The density of states near the Fermi level and distance to the site's neighbours below are computed values. We got them with r2SCAN+D3(BJ) in the unnamed code, for 10 point defects in crystals that contain copper.

\begin{tabular}{lrrrr}
\hline
crystal & crystal structure & defect & DOS within 0.4 eV of the Fermi level (states/eV per atom) & mean distance to neighbours (Å) \\
\hline
SrCu5 & P6/mmm & 25\% Zr & 0.5 & 3.0544 \\
CaCu2O3 & Pmmn & N-doped, cell of 48 atoms & 0.3 & 1.8258 \\
Al4CuPt & R-3m & Cd-doped, cell of 24 atoms & 0.3 & 2.6200 \\
Al4Cu15 & P4/mmm & 25\% Zn & 0.3 & 2.5504 \\
Cu4O3 & I4\_1/amd & 8.33\% N & 0.2 & 1.8577 \\
Y3ScCu4 & Im-3m & Sr-doped, cell of 32 atoms & 0.6 & 3.1814 \\
Ti3Ta3Cu2Ru4 & P-3m1 & 8.33\% Sc & 0.5 & 2.8878 \\
SrCu4As2 & R-3m & Se-doped, cell of 28 atoms & 0.2 & 2.4873 \\
AlCuSnO4 & Imma & 12.5\% N & 0.2 & 1.8607 \\
CuAuSn2 & P312 & 16.7\% Ag & 0.3 & 2.8402 \\
\hline
\end{tabular}

Now compare the distance to the site's neighbours with the density of states near the Fermi level. A larger distance to the site's neighbours mostly comes with a higher density of states near the Fermi level. But look at Se-doped SrCu4As2 and N-doped CaCu2O3. Se-doped SrCu4As2 has the larger distance to the site's neighbours, 2.4873 Å against 1.8258 Å. Yet its density of states near the Fermi level is lower: 0.2 states/eV per atom against 0.3 states/eV per atom. Average the distance to the site's neighbours over the 3 crystals that contain oxygen. You get 1.8481 Å. Over the rest, 2.8031 Å. The distance to the site's neighbours runs from 1.8258 Å for N-doped CaCu2O3 up to 3.1814 Å for Sr-doped Y3ScCu4.